Here you will find calculated values of the minimum direct gap and effective electron mass for 12 crystals of three elements. The calculations were done with mBJ in VASP. Structural relaxation was done beforehand with PBEsol, and the values here were calculated on those structures. The column with the mean atomic mass is derived from the formula of each crystal rather than calculated.

| crystal | structure | minimum direct gap (eV) | mean atomic mass (u) | electron mass (mₑ) |
|---|---|---|---|---|
| BAsO4 | I-4 | 7.16 | 24.95 | 1.00 |
| MnSiN2 | Pna2_1 | 2.75 | 27.76 | 2.78 |
| MgGeO2 | R-3m | 2.42 | 32.23 | 0.59 |
| SrTiO3 | cubic perovskite | 3.28 | 36.70 | 0.76 |
| Ca4PdS6 | R-3c | 1.08 | 41.74 | 0.37 |
| ZrSn3O8 | P2 | 4.17 | 47.95 | 0.41 |
| Na3AsSe3 | P2_13 | 2.72 | 54.40 | 2.25 |
| PbSe2O5 | P2_1/c | 3.92 | 55.64 | 1.59 |
| ZnSiAs2 | I-42d | 1.77 | 60.83 | 0.38 |
| Ca4PdSe6 | R-3c | 0.47 | 67.32 | 0.19 |
| Cd6Te5Se | P3m1 | 1.57 | 115.95 | 0.17 |
| LuTlTe2 | I4/mcm | 1.47 | 158.64 | 0.31 |

The largest effective electron mass in the table belongs to MnSiN2, at 2.78 mₑ. The smallest belongs to Cd6Te5Se, at 0.17 mₑ. Crystals with a larger minimum direct gap mostly have a larger effective electron mass as well, though not in every case. Not every pair follows the trend. ZrSn3O8, whose minimum direct gap is larger than that of Na3AsSe3 (4.17 eV versus 2.72 eV), has an effective electron mass of 0.41 mₑ, which is smaller than the 2.25 mₑ found for Na3AsSe3.